We ran r2SCAN calculations in GPAW for 9 crystals of space group P4/nmm. The table shows the resulting effective electron mass and band gap.

| crystal | electron mass (mₑ) | band gap (eV) |
|---|---|---|
| NaCdSb | 0.21 | 0.471 |
| SrAgSCl | 0.32 | 1.645 |
| RbLiS | 0.35 | 3.434 |
| ScInN2 | 0.35 | 0.876 |
| BaHI | 0.48 | 3.182 |
| KLaTiO4 | 0.88 | 2.908 |
| NaMnBi | 0.99 | 0.785 |
| CaMnSbF | 2.14 | 0.678 |
| BaScGeF | 2.37 | 0.926 |

Knowing the band gap of a crystal here does not tell much about its effective electron mass. Of all crystals here, BaScGeF has the largest effective electron mass (2.37 mₑ) and NaCdSb the smallest effective electron mass (0.21 mₑ).